## Crystals that contain selenium: band gap and density

We ran r2SCAN calculations in GPAW for 12 crystals that contain selenium and report their band gap and density in the following table.

```
crystal               band gap (eV)  density (g/cm³)
Hg4SeS3 (P-43m)               0.000              7.5
NaCu4Se3S (P3m1)              0.000              5.3
Cu2Se (antifluorite)          0.000              7.0
Cd2SnSe2S (I4mm)              0.000              6.3
MgPbSe2 (P4/mmm)              0.000              6.3
Zn2GaCuSe4 (I-42m)            1.049              5.4
ZnPbSe2 (P6_3mc)              1.140              6.0
ZnCd3Se3S (Amm2)              1.014              5.3
Mg2GaAgSe4 (Pmn2_1)           2.064              4.4
Nb2Mo2Se5S (Pm)               0.000              6.8
Hg2Pb2Te3Se (Fmm2)            0.260              6.7
SrHfSb2Se2 (P4mm)             0.000              7.2
```

In most cases, the crystal with the larger band gap has the lower density. Compare Hg2Pb2Te3Se and NaCu4Se3S: Hg2Pb2Te3Se has a larger band gap, 0.260 eV against 0.000 eV, and still its density of 6.7 g/cm³ is higher than the 5.3 g/cm³ of NaCu4Se3S.